Calculations with G0W0@PBE in ABINIT 10.8.3 provided the band gaps of 13 crystals that contain oxygen, which are presented in the following table. The crystal structures used in these calculations had previously been relaxed with PBE. The mean atomic mass given in the table is not a calculated quantity. It follows directly from the chemical formula.

```
crystal  structure  band gap (eV)  mean atomic mass (u)
ZrSiO4        Cmmm          3.103                 30.55
YAlO3         P3m1          4.113                 32.78
TiGeO3        Amm2          3.893                 33.70
MgZn2O3       P3m1          2.495                 33.84
SnSiO4        Cmmm          3.615                 35.13
LaAlO3        P3m1          3.148                 42.78
SrZrO3        Amm2          5.015                 45.37
SnO2         Fd-3m          3.337                 50.24
ZrHfO4      P4/mmm          4.760                 55.62
LiYTeO        P3m1          1.335                 59.86
HfO2      P4_2/nmc          6.301                 70.16
HfO2        rutile          5.702                 70.16
RbAu3O2      P-3m1          2.902                118.06
```

For the crystals listed, band gap and mean atomic mass appear to be unrelated, at least in any clear way.